## Computed Debye temperature and elastic constant C33 for a set of crystals of space group R-3

This entry collects Debye temperature and elastic constant C33 for 6 crystals of space group R-3. The values come from AM05 calculations carried out in SIESTA. No calculation is needed for the mean atomic mass, which is determined by the formula.

```
crystal	mean atomic mass (u)	elastic Debye temperature (K)	C33 (GPa)
BaSnO3	61	321.91	120.7
LiBiCl6	54	156.97	33.9
CaSnO3	41	462.71	160.9
Li2TaSbO6	41	585.64	244.8
LiBiF6	41	273.33	54.5
Sc2GaInO6	37	520.68	195.4
```

In terms of elastic constant C33, Li2TaSbO6 comes top with 244.8 GPa and LiBiCl6 bottom with 33.9 GPa. Ordering the table by elastic constant C33 or by Debye temperature gives the same sequence of crystals.